Crystals that contain zirconium: calculated density, formation energy and volume per atom

For 9 crystals that contain zirconium, the density, formation energy and volume per atom given below were calculated with r2SCAN using the unnamed code.

| crystal | density (g/cm³) | formation energy (eV/atom) | volume per atom (Å³) |
|---|---|---|---|
| ZrHf5CN5 (Cm) | 12.465 | -1.80 | 11.831 |
| ZrC (WC type) | 6.305 | -0.31 | 13.595 |
| ZrHfS4 (R-3m) | 5.658 | -1.50 | 19.466 |
| Zr2HfSe6 (P-3m1) | 6.515 | -1.18 | 23.640 |
| ZrTiSi2 (Pmc2_1) | 4.969 | -0.85 | 16.314 |
| Zr3WO8 (P1) | 7.087 | -3.18 | 11.433 |
| ZrTiRe4 (P6_3mc) | 14.597 | -0.33 | 16.759 |
| ZrTi3O8 (Cmmm) | 4.564 | -3.39 | 11.001 |
| ZrTiN2 (R-3m) | 6.435 | -1.89 | 10.780 |

A higher formation energy tends to go with a larger volume per atom in this table. The tendency does not hold for ZrC and ZrHfS4. Although ZrC has the higher formation energy, -0.31 eV/atom compared with -1.50 eV/atom, its volume per atom of 13.595 Å³ is smaller than the 19.466 Å³ of ZrHfS4. The 3 crystals that contain hafnium have a mean volume per atom of 18.312 Å³, the others one of 13.314 Å³.